# The band gap and net spin moment per atom of crystals that contain oxygen

The table lists the band gap and net spin moment per atom of 8 crystals that contain oxygen, calculated with PBEsol+U in SIESTA 5.4.2. The crystal structures were relaxed beforehand with r2SCAN. The mean atomic mass is given by the composition alone and requires no calculation of the crystal.

| crystal | structure | band gap (eV) | mean atomic mass (u) | net moment per atom (μB) |
|---|---|---|---|---|
| BaSrNiWO6 | F-43m | 2.730 | 56.3 | 0.2 |
| Ba3Mn2O8 | R-3m | 1.644 | 50.0 | 0.3 |
| ZnCuSn4O10 | Amm2 | 1.099 | 47.7 | 0.1 |
| CoRh2O4 | spinel | 0.728 | 47.0 | 0.0 |
| Sr3Mn2O8 | R-3m | 1.578 | 38.5 | 0.3 |
| MnCuO2 | P-1 | 1.039 | 37.6 | 0.0 |
| Ca3Mn2O8 | R-3m | 1.431 | 27.5 | 0.3 |
| MnSO4 | Cmcm | 3.702 | 25.2 | 0.8 |

Where the net spin moment per atom is larger, the band gap is usually larger too. One departure from the trend concerns Sr3Mn2O8 and BaSrNiWO6. The net spin moment per atom is 0.3 μB for Sr3Mn2O8 and 0.2 μB for BaSrNiWO6, while the band gap is 1.578 eV and 2.730 eV respectively, so the band gap of Sr3Mn2O8 is smaller. The mean net spin moment per atom is 0.3 μB for the 5 crystals that contain manganese and 0.1 μB for all other crystals in the table.